**Computed lattice parameter a and formation energy across crystals of space group Imm2 that contain palladium**

For 9 crystals of space group Imm2 that contain palladium, the table gives lattice parameter a and formation energy. The values come from PBEsol calculations that I run in the unnamed plane-wave code. The mean atomic mass is taken from the formula, not from the calculations.

```
crystal,a (Å),formation energy (eV/atom),mean atomic mass (u)
PdPtW,2.756,-0.27,162
Al5CoPd3,2.987,-0.62,57
KYPdO3,3.405,-1.93,47
CrPd3Rh5,3.765,0.00,98
PdRh7Mo,3.801,-0.12,103
Pd3Rh5Mo,3.808,-0.08,103
Pd3Rh5W,3.814,-0.10,113
TaPd3Rh5,3.831,-0.23,113
Mn3FeNiPd3,3.925,0.02,75
```

The lattice parameter a is largest for Mn3FeNiPd3, at 3.925 Å, and smallest for PdPtW, at 2.756 Å. Crystals with a higher formation energy mostly have a larger lattice parameter a as well, though not without exception. Compare CrPd3Rh5 with TaPd3Rh5. The formation energy is 0.00 eV/atom for CrPd3Rh5 and -0.23 eV/atom for TaPd3Rh5. The lattice parameter a is 3.765 Å and 3.831 Å. So CrPd3Rh5 has the higher formation energy and yet the smaller lattice parameter a. Of the crystals in the table, 5 contain rhodium. Their mean lattice parameter a is 3.804 Å, against 3.268 Å for the others.